Net spin moment per atom and mean nearest-neighbour distance for crystals that contain molybdenum

The data cover 15 crystals that contain molybdenum. Their net spin moment per atom and mean nearest-neighbour distance were computed in the unnamed plane-wave code at the PBE level. The column with the mean atomic mass comes from the formula alone.

| crystal | structure | mean atomic mass (u) | net moment per atom (μB) | mean nearest-neighbour distance (Å) |
|---|---|---|---|---|
| Li2MoF6 | P4_2/mnm | 24.9 | 0.22 | 1.9955 |
| V3MoO8 | Cm | 31.4 | 0.41 | 1.8464 |
| MnMoB4 | Pmmm | 32.4 | 0.00 | 1.9290 |
| TiMn2MoO6 | R3 | 35.0 | 0.20 | 1.9823 |
| MnMoO4 | P2/c | 35.8 | 0.83 | 1.8840 |
| Sr2NiMoO6 | I4/m | 42.6 | 0.20 | 2.0778 |
| K3MoCl6 | Fm-3m | 42.6 | 0.30 | 2.7755 |
| Ta2VMoO8 | Cm | 53.1 | 0.25 | 1.9272 |
| Zr2NbMo3N6 | P3m1 | 53.9 | 0.05 | 2.1790 |
| IrMoO4 | Cmmm | 58.7 | 0.17 | 1.9899 |
| Cs2MoCl6 | Fm-3m | 63.8 | 0.22 | 2.7023 |
| Fe2Ni2Mo | C2/m | 65.0 | 1.04 | 2.4436 |
| Ba2MoPbO6 | P4/mmm | 67.4 | 0.05 | 2.2278 |
| Cs2HgMoF6 | Fm-3m | 67.6 | 0.20 | 2.4018 |
| NbCo4Mo | F-43m | 70.8 | 0.50 | 2.4939 |

K3MoCl6 has the largest mean nearest-neighbour distance, with 2.7755 Å. V3MoO8 has the smallest, with 1.8464 Å. The mean atomic mass and the mean nearest-neighbour distance tend to rise together. Where the mean atomic mass is higher, the mean nearest-neighbour distance is mostly larger too. Ba2MoPbO6 and K3MoCl6 form an exception. The mean atomic mass of Ba2MoPbO6 is 67.4 u, against 42.6 u for K3MoCl6. The mean nearest-neighbour distance of Ba2MoPbO6 is 2.2278 Å, which is smaller than the 2.7755 Å of K3MoCl6. Likewise, MnMoO4 runs against the tendency when compared with Li2MoF6. Its mean atomic mass of 35.8 u is higher than the 24.9 u of Li2MoF6. Its mean nearest-neighbour distance of 1.8840 Å is smaller than the 1.9955 Å of Li2MoF6.